Listed here are 9 crystals that contain nitrogen with their bulk modulus and volume per atom. These are calculated values, obtained with MACE-MPA-0 in MACE 0.3.16, not measurements. Unlike the other columns, the mean atomic mass was not calculated but simply taken from the formula.

| crystal | structure | bulk modulus (GPa) | mean atomic mass (u) | volume per atom (Å³) |
|---|---|---|---|---|
| Hf5CrN6 | P4/mmm | 269.48 | 85.71 | 11.3 |
| In3SbN2 | I-4m2 | 67.26 | 82.37 | 21.4 |
| HfNbVN3 | I4mm | 290.26 | 60.73 | 10.7 |
| Sr6GaN5 | P6_3/mcm | 60.21 | 55.46 | 21.3 |
| Zr2N2O | I4/mmm | 130.95 | 45.29 | 18.3 |
| Ti3Nb2C2N3 | Imm2 | 279.75 | 39.55 | 10.3 |
| ZrTi2VC2N2 | P2/m | 267.95 | 36.24 | 10.3 |
| Y2Al3GaN6 | Cm | 144.71 | 34.38 | 13.1 |
| Al3GaPN3 | P3m1 | 141.78 | 27.96 | 12.8 |

The highest bulk modulus in the table belongs to HfNbVN3 (290.26 GPa). The lowest bulk modulus belongs to Sr6GaN5 (60.21 GPa). Broadly, the bulk modulus moves against the volume per atom: a larger volume per atom mostly goes with a lower bulk modulus. Compare HfNbVN3 with ZrTi2VC2N2: the volume per atom of HfNbVN3 is larger (10.7 Å³ against 10.3 Å³), while its bulk modulus is higher (290.26 GPa against 267.95 GPa). This runs against the tendency. For the 3 crystals that contain gallium, the mean bulk modulus comes to 115.57 GPa. The remaining crystals give a mean of 217.61 GPa.